Calculated volume per atom and formation energy for crystals that contain iridium

This table gives 8 crystals that contain iridium with their volume per atom and formation energy, calculated in VASP with rMS-RPBEl. Mean atomic mass is not a calculated result. It follows from the formula.

\begin{tabular}{lrrrr}
\hline
crystal & structure & volume per atom (Å³) & mean atomic mass (u) & formation energy (eV/atom) \\
\hline
IrMo3 & Pm-3n & 15.25 & 120.02 & -0.0981 \\
LiCoIrSi & F-43m & 11.12 & 71.54 & -0.5324 \\
InIrO4 & I4\_1md & 12.07 & 61.84 & -0.7605 \\
GaIrO4 & I4\_1md & 10.57 & 54.32 & -0.9494 \\
TaIr & P4/mmm & 15.68 & 186.58 & -0.6082 \\
RhIrMo6 & Pm-3 & 15.22 & 108.85 & -0.0509 \\
AlIrO4 & I4\_1md & 9.98 & 47.20 & -1.4747 \\
LiIr2Si & Heusler & 11.99 & 104.87 & -0.6528 \\
\hline
\end{tabular}

- Of all entries, TaIr has the largest volume per atom, 15.68 Å³, and AlIrO4 the smallest volume per atom, 9.98 Å³.
- A larger volume per atom generally goes with a higher mean atomic mass here, though not in every case.
- InIrO4 and LiCoIrSi go against this: InIrO4 has the larger volume per atom (12.07 Å³ against 11.12 Å³) but the lower mean atomic mass (61.84 u against 71.54 u).
- Replacing one element by the next of its group, going down, raises volume per atom each time: AlIrO4 9.98 Å³, GaIrO4 10.57 Å³, InIrO4 12.07 Å³.
- Mean volume per atom: 10.87 Å³ for the 3 crystals that contain oxygen, 13.85 Å³ for the others.